### Calculated density of states near the Fermi level, outward shift of the neighbours, maximum shift of a host atom and defect formation energy for barium vacancies

For 6 barium vacancies, the density of states near the Fermi level, outward shift of the neighbours, maximum shift of a host atom and defect formation energy given here were computed with PBE, using the unnamed plane-wave code.

```
crystal       crystal structure                                                      defect  DOS within 0.4 eV of the Fermi level (states/eV per atom)  mean outward shift of neighbours (Å)  max. shift of a host atom (Å)  defect formation energy (eV)
BaEuSi4                   P-3m1                                Ba vacancy, cell of 23 atoms                                                       0.84                                -0.046                          0.048                          2.48
BaPd2BiSb                  Pmm2  Ba vacancy (next to 6 Bi, 9 Pd and 3 Sb), cell of 29 atoms                                                       0.55                                -0.009                          0.126                          3.34
Ba3Sr3GaBiO2              P-4m2                 Ba vacancy (14-fold site), cell of 29 atoms                                                       0.33                                 0.067                          0.611                          0.44
BaAg2As2                 I4/mmm                                Ba vacancy, cell of 24 atoms                                                       0.28                                -0.053                          0.142                          3.07
Ba2ZrNbO6                P4/mmm                                Ba vacancy, cell of 29 atoms                                                       0.09                                 0.075                          0.145                          2.56
Ba3Ti2TaO9                P-3m1                  Ba vacancy (site 1 of 2), cell of 29 atoms                                                       0.00                                 0.028                          0.248                          3.57
```

Sorting the table by maximum shift of a host atom shows the outward shift of the neighbours changing in the same direction in most cases, if not in all. Compare the Ba vacancy in Ba3Sr3GaBiO2 with the Ba vacancy in Ba2ZrNbO6. The former has the larger maximum shift of a host atom, 0.611 Å against 0.145 Å, but its outward shift of the neighbours is smaller, 0.067 Å against 0.075 Å.

Averaged over the 3 crystals that contain oxygen, the maximum shift of a host atom is 0.335 Å, against 0.105 Å for the rest. No crystal here exceeds the Ba vacancy in Ba3Sr3GaBiO2 in maximum shift of a host atom, and none falls below the Ba vacancy in BaEuSi4, whose value of 0.048 Å compares with 0.611 Å for the Ba vacancy in Ba3Sr3GaBiO2.